# Calculated Young's modulus and elastic constant C12 of crystals of three elements

We report the Young's modulus and elastic constant C12 of 17 crystals of three elements, calculated at the PET-OMat-S level with UPET. The formula alone determines the mean atomic mass listed in the table.

```
crystal            Young's modulus (GPa)  C12 (GPa)  mean atomic mass (u)
Y2AlN3 (P-3m1)                       202        131                    41
FeNiGe2 (P6/mmm)                     171        111                    65
Mn2NiCu (R3m)                        230        102                    58
Si7Ge2C (R3m)                        135         50                    35
ZrHfN2 (P4/mmm)                      335        209                    74
SrPH (R3m)                            52         26                    40
HgZnTe2 (P6_3mc)                      42         29                   130
NbVSi2 (R-3m)                        132        114                    50
TaNbTe8 (P422)                        31         25                   129
TaNb2N3 (P-6m2)                      530        188                    68
YClO (P4/nmm)                         79         56                    47
Y3Te3N (P-62m)                        58         28                    95
Mn3Cu3Sn2 (P4mm)                     120         77                    74
Ta4FeS8 (F-43m)                       65         72                    80
TiCo2Si2 (I4/mmm)                    196        136                    44
MnHgS2 (P-4m2)                        42         35                    80
Cu4AgS4 (P-3m1)                       40         92                    54
```

With 209 GPa, the elastic constant C12 of ZrHfN2 is the highest in the set. At the other end, TaNbTe8 has 25 GPa. Where the Young's modulus is higher, the elastic constant C12 is usually higher too. An exception is Si7Ge2C, whose Young's modulus of 135 GPa exceeds that of Cu4AgS4 (40 GPa), yet whose elastic constant C12 (50 GPa) is lower than that of Cu4AgS4 (92 GPa).